### Crystals of space group Cmmm: calculated shear modulus, transverse speed of sound, longitudinal speed of sound and minimum direct gap

The table below lists the shear modulus, transverse speed of sound, longitudinal speed of sound and minimum direct gap of 14 crystals of space group Cmmm, all calculated with PBEsol in the unnamed code.

| crystal | shear modulus (GPa) | transverse speed of sound (km/s) | longitudinal speed of sound (km/s) | minimum direct gap (eV) |
|---|---|---|---|---|
| ZrHfO4 | 99 | 3.67 | 6.886 | 3.656 |
| ZrGe3O8 | 114 | 4.41 | 7.944 | 1.857 |
| Sr3Zr2TiO9 | 74 | 3.75 | 7.054 | 2.862 |
| SnPb3Te4 | 28 | 1.89 | 3.241 | 0.258 |
| MgZnO2 | 34 | 2.87 | 6.365 | 1.965 |
| Ba2CaTi3O9 | 104 | 4.35 | 7.647 | 1.944 |
| Mg3ZnO4 | 105 | 4.87 | 8.282 | 3.352 |
| GeSnO4 | 105 | 4.01 | 7.321 | 0.956 |
| Sc2InF9 | 40 | 3.59 | 6.915 | 5.864 |
| ZrGeO4 | 108 | 4.35 | 7.982 | 1.364 |
| SiSn2PbO8 | 90 | 3.52 | 6.556 | 0.219 |
| SiGeSn2O8 | 117 | 4.32 | 7.819 | 1.426 |
| TiSiO4 | 150 | 5.93 | 10.349 | 1.080 |
| TiSnO4 | 100 | 4.20 | 7.779 | 1.722 |

The longitudinal speed of sound and the shear modulus broadly rise together: a higher longitudinal speed of sound usually comes with a higher shear modulus. A counterexample is Mg3ZnO4, whose longitudinal speed of sound (8.282 km/s) is higher than that of SiGeSn2O8 (7.819 km/s) but whose shear modulus (105 GPa) is lower than the value for SiGeSn2O8 (117 GPa).